Properties of crystals that contain silver: formation energy, density and volume per atom

The table below lists the formation energy, density and volume per atom of 9 crystals that contain silver, calculated with PBE in SIESTA. As a quantity determined by the formula, the mean atomic mass is not among the calculated results.

```
crystal              formation energy (eV/atom)  density (g/cm³)  mean atomic mass (u)  volume per atom (Å³)
BaAg2O2 (P-3m1)                         -1.0958              7.2                 77.01                 17.71
Ag2Au5 (R-3m)                           -0.0267             15.7                171.51                 18.13
LiAgCO3 (Pm)                            -1.3212              4.0                 29.14                 12.24
In2CuAg5 (Pmm2)                         -0.0011              9.5                104.07                 18.17
Ag2O (CdI2 type)                        -0.0129              8.6                 77.25                 14.89
CdAg2 (cubic Laves)                      0.0276              9.0                109.38                 20.28
In2AgSn (P-3m1)                          0.0682              7.5                114.05                 25.10
LuYAgOs (F-43m)                         -0.2982             11.2                140.49                 20.74
NiAgO4 (Amm2)                           -0.0242              6.0                 38.43                 10.71
```

There is a general tendency for the volume per atom to be larger when the mean atomic mass is higher. Compared with CdAg2, Ag2Au5 has a higher mean atomic mass (171.51 u versus 109.38 u) but a smaller volume per atom (18.13 Å³ versus 20.28 Å³), contrary to the general pattern. Values of the volume per atom extend from 25.10 Å³ in the case of In2AgSn to 10.71 Å³ in the case of NiAgO4.